# Volume per atom, formation energy and density of crystals of three elements

Given below are volume per atom, formation energy and density of 13 crystals of three elements, as calculated with HSE06 using VASP.

```json
[
  {"crystal": "LaAuTe2 (Pnnm)", "volume per atom (Å³)": 34.99, "formation energy (eV/atom)": -1.16, "density (g/cm³)": 7.0},
  {"crystal": "HgPb4Te5 (C2/m)", "volume per atom (Å³)": 33.38, "formation energy (eV/atom)": -0.37, "density (g/cm³)": 8.3},
  {"crystal": "InAgSe2 (I-42d)", "volume per atom (Å³)": 28.25, "formation energy (eV/atom)": -0.56, "density (g/cm³)": 5.6},
  {"crystal": "Al4Sb3P (P-43m)", "volume per atom (Å³)": 26.87, "formation energy (eV/atom)": -0.34, "density (g/cm³)": 3.9},
  {"crystal": "Ga2TeS2 (I4_1md)", "volume per atom (Å³)": 26.13, "formation energy (eV/atom)": -0.68, "density (g/cm³)": 4.2},
  {"crystal": "Sn2SeS3 (R-3m)", "volume per atom (Å³)": 24.40, "formation energy (eV/atom)": -0.40, "density (g/cm³)": 4.7},
  {"crystal": "HfTiSe4 (Pc)", "volume per atom (Å³)": 21.34, "formation energy (eV/atom)": -1.17, "density (g/cm³)": 7.0},
  {"crystal": "Ba2ZrO4 (I4/mmm)", "volume per atom (Å³)": 16.80, "formation energy (eV/atom)": -3.25, "density (g/cm³)": 6.1},
  {"crystal": "Sr2PbO4 (I4/mmm)", "volume per atom (Å³)": 16.14, "formation energy (eV/atom)": -2.01, "density (g/cm³)": 6.6},
  {"crystal": "HgCN2 (R-3m)", "volume per atom (Å³)": 14.21, "formation energy (eV/atom)": 0.52, "density (g/cm³)": 7.0},
  {"crystal": "Ni3PtSi8 (Pm-3m)", "volume per atom (Å³)": 13.72, "formation energy (eV/atom)": -0.37, "density (g/cm³)": 6.0},
  {"crystal": "PbGeO3 (cubic perovskite)", "volume per atom (Å³)": 11.27, "formation energy (eV/atom)": -1.35, "density (g/cm³)": 9.7},
  {"crystal": "ZnGeO3 (R-3)", "volume per atom (Å³)": 9.92, "formation energy (eV/atom)": -1.68, "density (g/cm³)": 6.2}
]
```

The formation energy and the density appear unrelated here. The mean density is 8.2 g/cm³ for the 3 crystals that contain lead and 5.8 g/cm³ for all others.